For 18 crystals of two elements, the volume per atom and density were calculated with PBE, using the unnamed code. The results are gathered in the table below. Unlike the other columns, the mean atomic mass does not come from the calculations but from the formula of each crystal.

```
crystal     structure  volume per atom (Å³)  mean atomic mass (u)  density (g/cm³)
CuH2           P6/mmm                   6.3                  21.9              5.7
ZnC3            Fd-3m                   9.9                  25.4              4.3
PtB10           P-62m                  10.2                  27.6              4.5
Al4Ni          I4/mmm                  15.9                  33.3              3.5
TaH4             R-3m                   9.1                  37.0              6.7
B3Se2            R-3m                  13.0                  38.1              4.9
SbH2         fluorite                  12.2                  41.3              5.6
ZrSi3          P6/mmm                  15.9                  43.9              4.6
CdSi3          P4/mmm                  17.6                  49.2              4.6
HfB3       Cu3Au type                   9.8                  52.7              9.0
Ge2N           P6/mmm                  15.1                  53.1              5.8
Ga7As           Fm-3m                  19.2                  70.4              6.1
Ge2Se3          P-3m1                  23.3                  76.4              5.4
W2C3             Cmmm                  10.7                  80.7             12.5
Al2Pt    antifluorite                  17.5                  83.0              7.9
Zr4Ag          P6/mmm                  30.9                  94.6              5.1
WO        zinc blende                  14.1                  99.9             11.8
Sb2As             R3m                  26.8                 106.1              6.6
```

The volume per atom ranges from 6.3 Å³ for CuH2 to 30.9 Å³ for Zr4Ag. If we compare the mean atomic mass with the volume per atom, we see a general tendency for a higher mean atomic mass to come with a larger volume per atom.

The tendency is not without exceptions. Compare HfB3 with Al4Ni: the mean atomic mass of HfB3, 52.7 u, is higher than the 33.3 u of Al4Ni, and yet the volume per atom of HfB3, 9.8 Å³, is smaller than that of Al4Ni, 15.9 Å³. Among the crystals, 3 contain hydrogen. Their mean volume per atom is 9.2 Å³, against 16.7 Å³ for the other crystals.